The estimated Vickers hardness, band gap and volume per atom shown here for 15 crystals that contain carbon come from r2SCAN calculations run in VASP 6.6.1.

```
crystal              estimated Vickers hardness (GPa)  band gap (eV)  volume per atom (Å³)
Al2InSi3C3N3 (P31m)                              21.2           3.37                11.054
AlIn2Si3C3N3 (P31m)                              18.3           2.66                11.818
Si2GeC3 (P6_3mc)                                 28.4           2.07                10.849
SiGe3C4 (P-43m)                                  25.4           2.05                11.616
Si3GeC4 (P-43m)                                  28.8           1.96                10.742
GeC (zinc blende)                                24.3           1.89                11.940
SiC3 (P-4m2)                                     42.0           1.66                 7.999
Si2SnC3 (P6_3mc)                                 21.7           1.36                12.165
SiC3 (Imm2)                                      42.0           0.88                 8.094
Si5C (P3m1)                                      11.1           0.00                16.745
Si7C (P-4m2)                                     11.8           0.00                17.356
Si3C (P-4m2)                                     14.5           0.00                14.686
Si3C (Imm2)                                      14.4           0.00                14.846
Ge3C (P-4m2)                                     11.5           0.00                16.950
Si3C (Cmcm)                                      14.8           0.00                14.863
```

On the whole, a larger volume per atom goes along with a lower estimated Vickers hardness in this table. Not every pair fits. The volume per atom of GeC is larger than that of Al2InSi3C3N3 (11.940 Å³ against 11.054 Å³), and still the estimated Vickers hardness of GeC is higher (24.3 GPa against 21.2 GPa).